The band gaps in this table belong to 13 crystals that contain indium and result from calculations with rSCAN in GPAW. The structures come from an earlier relaxation with LDA, not with the method used here. You do not need a calculation for the mean atomic mass, since the formula already gives it.

```
crystal,structure,band gap (eV),mean atomic mass (u)
AlGa2InO6,R3,3.6,38
ScGaIn2O6,R3,3.2,44
Ga3InO6,R3,3.1,42
ScInN2,P3m1,1.9,47
InAlN2,P3m1,1.5,42
In2CdTe4,I-4,1.3,122
LuInN2,P3m1,1.2,79
InP,zinc blende,1.2,73
YInN2,P3m1,0.9,58
Ga2In4As3P3,Cm,0.8,76
GaInN2,P3m1,0.8,53
Ga2InAs3,Imm2,0.7,80
In2SbP,P-4m2,0.2,96
```

Of all entries, AlGa2InO6 shows the largest band gap (3.6 eV) and In2SbP the smallest (0.2 eV). Sort the table by band gap, and the mean atomic mass mostly decreases along it. In2CdTe4 does not fit this tendency: its band gap is larger than that of GaInN2 (1.3 eV against 0.8 eV), yet its mean atomic mass is higher, 122 u against 53 u. Split the table into the 3 crystals that contain oxygen and the rest. The mean band gap is 3.3 eV in the first group and 1.1 eV in the second.